**Effective electron mass and minimum direct gap computed for sheets that contain tellurium**

For 6 sheets that contain tellurium, the table gives the effective electron mass and minimum direct gap as calculated in GPAW at the LDA level. The crystal structures were relaxed with PBE+D3(BJ) before these calculations.

| crystal | form | electron mass (mₑ) | minimum direct gap (eV) |
|---|---|---|---|
| Y2Bi2Te3Se3 | single layer | 0.157 | 1.6 |
| Bi3SbTe3Se3 | single layer | 0.100 | 1.1 |
| Sb6Te8S | single layer | 0.109 | 0.9 |
| GaIn5Te2Se4 | 2 layers | 0.136 | 0.8 |
| BiSb5Te6Se3 | 2 layers | 0.086 | 0.5 |
| BiAsTeSe2 | 3 layers | 0.089 | 0.4 |

The effective electron mass and the minimum direct gap tend to rise together: a larger effective electron mass usually comes with a larger minimum direct gap. The tendency does not hold for GaIn5Te2Se4 and Bi3SbTe3Se3. Although GaIn5Te2Se4 has a larger effective electron mass (0.136 mₑ against 0.100 mₑ), its minimum direct gap of 0.8 eV is smaller than the 1.1 eV of Bi3SbTe3Se3. The effective electron mass ranges from 0.086 mₑ for BiSb5Te6Se3 to 0.157 mₑ for Y2Bi2Te3Se3.